For 8 crystals of four elements, the table gives the effective electron masses. These are calculated values, obtained with LAK in VASP. Structures were relaxed with PBEsol first, and the properties were then calculated on those fixed structures with a different method. Keep in mind that the mean atomic mass is simply worked out from the formula and is not an output of the calculations.

| crystal | electron mass (mₑ) | mean atomic mass (u) |
|---|---|---|
| CaH12I2O6 (P321) | 0.4 | 19.14 |
| Na8TiSiO8 (P1) | 0.5 | 21.55 |
| SrLi4CS (P-6m2) | 0.3 | 22.78 |
| BaSrTi2O6 (Fm-3m) | 0.6 | 41.67 |
| Ba2ZrSnO6 (P4/mmm) | 0.4 | 58.06 |
| Ba3ZrSn2O9 (P4/mmm) | 0.3 | 58.98 |
| AlGaInAs3 (P1) | 0.1 | 72.72 |
| Ga2In3As3P2 (Imm2) | 0.1 | 77.06 |

If you separate out the 5 crystals that contain oxygen, their mean effective electron mass comes to 0.4 mₑ. The remaining crystals have a mean of 0.2 mₑ. Crystals with a larger effective electron mass tend to have a lower mean atomic mass, though the trend has exceptions. Compare BaSrTi2O6 with CaH12I2O6. The effective electron mass is 0.6 mₑ for BaSrTi2O6 and 0.4 mₑ for CaH12I2O6, so BaSrTi2O6 has the larger effective electron mass. Even so, its mean atomic mass is higher: 41.67 u against 19.14 u. The same kind of exception appears for Ba2ZrSnO6 and SrLi4CS. The effective electron mass of Ba2ZrSnO6 is larger (0.4 mₑ against 0.3 mₑ for SrLi4CS), and still its mean atomic mass is higher, with 58.06 u compared with 22.78 u.